Below are the formation energy, volume per atom and net spin moment per atom for 11 crystals that contain titanium. All values come from PBE calculations that I ran in VASP 6.6.1.

```
crystal,formation energy (eV/atom),volume per atom (Å³),net moment per atom (μB)
La2TiCo16 (R3m),-0.088,13.3,1.1
TiNiP (Pnma),-1.076,12.5,0.0
Ti3Co3SiGe2 (P-62m),-0.670,13.5,0.1
Ti2Ni2N3F3 (R3),-1.359,11.5,0.4
Hf3Ti6CoOs4 (P6_3/mmc),-0.360,17.2,0.0
TiAg3 (Cu3Au type),0.208,18.0,0.5
TiAlCoNi (P4mm),-0.522,12.8,0.2
TiCrO3 (R32),-2.410,10.2,0.1
Ti2Mn2Fe4Ge7 (I4/mmm),-0.235,14.1,0.8
ScTiO3 (R-3c),-3.031,11.1,0.2
Ti4CoSn2 (I4/mcm),-0.327,18.7,0.0
```

The data show a positive link between formation energy and volume per atom, although some crystals may not follow it. An example against the trend: La2TiCo16 has a higher formation energy than Hf3Ti6CoOs4, -0.088 eV/atom compared with -0.360 eV/atom, and still a smaller volume per atom, 13.3 Å³ compared with 17.2 Å³. Of all entries, TiAg3 shows the highest formation energy (0.208 eV/atom), while ScTiO3 shows the lowest formation energy (-3.031 eV/atom). Crystals that contain cobalt (5 of them) average -0.393 eV/atom in formation energy, while the remaining ones average -1.317 eV/atom.